### The volume per atom, lattice parameter b and lattice parameter c of crystals of space group P222

The table lists the volume per atom, lattice parameter b and lattice parameter c of 14 crystals of space group P222. All values were calculated with MACE-MPA-0 in MACE.

```
crystal      volume per atom (Å³)   b (Å)   c (Å)
LiCuHgI4                     37.3  6.4129  6.3986
CuAgHgI4                     38.0  6.3940  6.5220
KCuHgI4                      47.5  6.3804  8.1625
CuAuHgI4                     37.6  6.3716  6.5446
GaInCdTe4                    35.7  6.2852  6.4381
CsRbY2Cd2N4                  25.7  6.2130  6.8459
CsYCdN2                      26.2  6.1951  7.0152
RbYCdN2                      25.1  6.1951  6.7209
ScInCdSe4                    30.7  5.9596  6.0169
GaInCdSe4                    29.1  5.8703  6.0833
GaInCdS4                     25.3  5.6355  5.8789
ZrHfNbGeO8                   10.8  5.1129  5.1077
ZrHfTiGeO8                   10.7  5.1098  5.1353
HfTiNbGeO8                   10.4  4.9551  5.1445
```

When the crystals are compared, a larger lattice parameter c is usually matched by a larger lattice parameter b. Against this tendency, the lattice parameter b of CsYCdN2 (6.1951 Å) is smaller than that of LiCuHgI4 (6.4129 Å), although CsYCdN2 has a larger lattice parameter c (7.0152 Å against 6.3986 Å). Of all entries, the lattice parameter c of KCuHgI4 is largest (8.1625 Å). That of ZrHfNbGeO8 is smallest (5.1077 Å).